## Lattice parameter a and density in a set of crystals with the zinc-blende structure

For 7 crystals with the zinc-blende structure, the lattice parameter a and density were calculated with SVWN5, using VASP, and the results are collected in the following table. The mean atomic mass is included for reference. It is derived from the formula, not from the calculations.

| crystal | a (Å) | mean atomic mass (u) | density (g/cm³) |
|---|---|---|---|
| ZnS | 5.30 | 48.7 | 4.343 |
| GaSb | 6.05 | 95.7 | 5.737 |
| BAs | 4.74 | 42.9 | 5.336 |
| CdSe | 6.02 | 95.7 | 5.829 |
| CdS | 5.77 | 72.2 | 4.998 |
| BP | 4.50 | 20.9 | 3.054 |
| GaN | 4.45 | 41.9 | 6.291 |

As the lattice parameter a increases, the mean atomic mass mostly increases too. Not every pair follows this pattern. For BP the lattice parameter a is 4.50 Å and for GaN it is 4.45 Å, so BP has the larger lattice parameter a, yet the mean atomic mass of BP, 20.9 u, is lower than the 41.9 u of GaN. Of the crystals listed, GaSb has the largest lattice parameter a, 6.05 Å, and GaN the smallest, 4.45 Å.